The table below lists the mean nearest-neighbour distance and surface energy of 12 films with (111) faces. All values were calculated with PET-OMat-S in UPET.

```
crystal        crystal structure    film  mean nearest-neighbour distance (Å)  surface energy (J/m²)
VPt3(111)             Cu3Au type  13.6 Å                                2.693                    1.6
Mn3Ge(111)            Cu3Au type   8.3 Å                                2.555                    1.7
Ni(111)                      fcc  12.0 Å                                2.465                    2.0
Mo(111)                      bcc   4.5 Å                                2.457                    3.0
LiZn(111)                  Fd-3m  10.5 Å                                2.597                    1.2
NiCu3(111)            Cu3Au type   4.1 Å                                2.447                    1.6
YPb3(111)             Cu3Au type  14.1 Å                                3.258                    0.3
NiAg3(111)            Cu3Au type   4.6 Å                                2.663                    0.9
IrSi2(111)              fluorite  16.4 Å                                2.457                    1.0
Cs2TaCl6(111)              Fm-3m  18.4 Å                                2.716                    0.0
Ni3Pt(111)            Cu3Au type   6.2 Å                                2.537                    1.9
Sn(111)                      fcc   8.4 Å                                3.248                    0.2
```

At the top end, the surface energy of Mo(111) was 3.0 J/m². At the bottom end was Cs2TaCl6(111), with a surface energy of 0.0 J/m². Crystals with a higher surface energy tended to have a smaller mean nearest-neighbour distance. The trend was broken by Mn3Ge(111) and IrSi2(111): although the surface energy of Mn3Ge(111) (1.7 J/m²) was higher than that of IrSi2(111) (1.0 J/m²), its mean nearest-neighbour distance (2.555 Å) was larger than that of IrSi2(111) (2.457 Å).